## Survey of crystals that contain oxygen: density, band gap and mean nearest-neighbour distance

Calculations with RPBE in SIESTA give the density, band gap and mean nearest-neighbour distance of the 8 crystals that contain oxygen listed below.

| crystal | density (g/cm³) | band gap (eV) | mean nearest-neighbour distance (Å) |
|---|---|---|---|
| ZrSiO4 (F-43m) | 2.103 | 5.28 | 1.70 |
| LaAlO3 (R-3c) | 6.252 | 3.91 | 2.05 |
| KTaO3 (cubic perovskite) | 6.693 | 2.03 | 2.19 |
| LiPdClO6 (P312) | 3.949 | 1.13 | 1.84 |
| LiCoO2 (R-3m) | 4.795 | 0.89 | 2.00 |
| MgZn3SnO6 (R3m) | 5.191 | 0.29 | 2.05 |
| Zr4In2BO (P-3m1) | 6.684 | 0.00 | 2.55 |
| WMoO4 (Pnc2) | 8.447 | 0.00 | 2.02 |

As a rule, though not without exceptions, a higher density goes with a larger mean nearest-neighbour distance in this table. The tendency does not hold for WMoO4 and Zr4In2BO. The density of WMoO4 is higher (8.447 g/cm³ against 6.684 g/cm³), but its mean nearest-neighbour distance is smaller (2.02 Å against 2.55 Å). WMoO4 has the highest density in the table, 8.447 g/cm³, and ZrSiO4 has the lowest, at 2.103 g/cm³. As a rule, RPBE gives slightly large volumes and hence slightly low densities.